The table reports net spin moment per atom and formation energy for 6 crystals of space group R-3m. These values were not measured but calculated, with r2SCAN in the unnamed plane-wave code.

\begin{tabular}{lrr}
\hline
crystal & net moment per atom (μB) & formation energy (eV/atom) \\
\hline
BaReF6 & 0.4 & -3.12 \\
VPbO2 & 0.5 & -1.84 \\
CaCoF6 & 0.6 & -2.68 \\
ErNbC2 & 0.7 & -0.55 \\
ErZrC2 & 0.7 & -0.74 \\
HfFe3 & 1.6 & 0.09 \\
\hline
\end{tabular}

- The formation energy is highest for HfFe3 (0.09 eV/atom) and lowest for BaReF6 (-3.12 eV/atom).
- In most cases, the net spin moment per atom is larger where the formation energy is higher.
- One deviation is seen for VPbO2 compared with CaCoF6: the formation energy is higher for VPbO2 (-1.84 eV/atom) than for CaCoF6 (-2.68 eV/atom), whereas the net spin moment per atom of VPbO2 (0.5 μB) is smaller than that of CaCoF6 (0.6 μB).